# Table of calculated minimum direct gaps: crystals that contain strontium

For 10 crystals that contain strontium, the minimum direct gaps were calculated with PBE, using VASP. The results are given in the table below. All calculations used structures that had been relaxed beforehand with LDA. The mean atomic mass column follows from the chemical formula and does not depend on the calculations.

| crystal | minimum direct gap (eV) | mean atomic mass (u) |
|---|---|---|
| Sr3W2O9 (R-3c) | 3.362 | 55.3 |
| SrTiSnPbO6 (Pmm2) | 2.881 | 55.7 |
| Sr2CaTi3O9 (Cmmm) | 2.287 | 33.5 |
| BaSrZr2O6 (Amm2) | 3.594 | 50.3 |
| BaSrZrSnO6 (F-43m) | 4.757 | 53.1 |
| Sr2TaBiO6 (I4/m) | 2.588 | 66.1 |
| Sr2HfPbO6 (Fm-3m) | 3.030 | 65.7 |
| SrBiClO2 (Cmcm) | 3.666 | 72.8 |
| Sr2FeI6 (Fm-3m) | 0.616 | 110.3 |
| Sr2HfSnO6 (I4/m) | 4.609 | 56.8 |

At the upper end of the minimum direct gap values is BaSrZrSnO6, with 4.757 eV. At the lower end is Sr2FeI6, with 0.616 eV. No consistent pattern links the mean atomic mass to the minimum direct gap here.